Calculated with PBEsol in GPAW, the minimum direct gap and elastic constant C12 of 14 crystals of space group P-6m2 are collected in the table below. These calculations say nothing about whether each crystal can be made, and some of them exist only on paper.

\begin{tabular}{lrr}
\hline
crystal & minimum direct gap (eV) & C12 (GPa) \\
\hline
KPb2PCl2 & 0.46 & 26 \\
RbSr2AsI2 & 0.81 & 18 \\
Y2CuAgO4 & 2.48 & 66 \\
LaScO3 & 1.92 & 104 \\
CsSr2AsI2 & 0.59 & 18 \\
KHfPBr2 & 1.04 & 59 \\
La2LuScO6 & 3.35 & 121 \\
CaLiAs & 1.04 & 33 \\
Pb3Te2Se & 0.50 & 34 \\
KSr2AsI2 & 0.98 & 19 \\
In3Br2Cl & 0.85 & 17 \\
BaLiBi & 0.33 & 17 \\
CsSr2AsCl2 & 0.47 & 22 \\
SrLiAs & 0.81 & 24 \\
\hline
\end{tabular}

Split by whether they contain oxygen, the crystals differ in mean elastic constant C12: 97 GPa for those 3, 26 GPa for the others. Where the elastic constant C12 is higher, the minimum direct gap is usually larger too. Compare KPb2PCl2 with In3Br2Cl: the elastic constant C12 is 26 GPa against 17 GPa, while the minimum direct gap is 0.46 eV against 0.85 eV, so KPb2PCl2 has the smaller minimum direct gap despite the higher elastic constant C12.